Listed below are 9 films with (010) faces. For each, the density of states near the Fermi level and work function were obtained by calculation with PBE in SIESTA. All calculations use structures relaxed beforehand with PBEsol.

<table>
<tr><th>crystal</th><th>crystal structure</th><th>film</th><th>DOS within 0.2 eV of the Fermi level (states/eV per atom)</th><th>work function (eV)</th></tr>
<tr><td>MnFeCo2(010)</td><td>Imm2</td><td>4.0 Å</td><td>0.907</td><td>4.323</td></tr>
<tr><td>ZrNi(010)</td><td>Cmcm</td><td>9.9 Å</td><td>0.867</td><td>3.081</td></tr>
<tr><td>W3Si5Ge(010)</td><td>Cm</td><td>6.8 Å</td><td>0.677</td><td>4.197</td></tr>
<tr><td>NiPtSiGe(010)</td><td>Pmc2_1</td><td>5.9 Å</td><td>0.626</td><td>4.496</td></tr>
<tr><td>Ni2Si(010)</td><td>Pnma</td><td>7.4 Å</td><td>0.571</td><td>4.788</td></tr>
<tr><td>TiTaAl6(010)</td><td>C2/m</td><td>9.5 Å</td><td>0.568</td><td>4.077</td></tr>
<tr><td>ZrTi3N4(010)</td><td>C2/m</td><td>7.6 Å</td><td>0.493</td><td>2.593</td></tr>
<tr><td>ZrPtGe2(010)</td><td>Pmn2_1</td><td>12.4 Å</td><td>0.414</td><td>3.467</td></tr>
<tr><td>CuAg2Sn(010)</td><td>P2_1/m</td><td>6.9 Å</td><td>0.312</td><td>4.322</td></tr>
</table>

Within this table, the density of states near the Fermi level and the work function show no clear relation.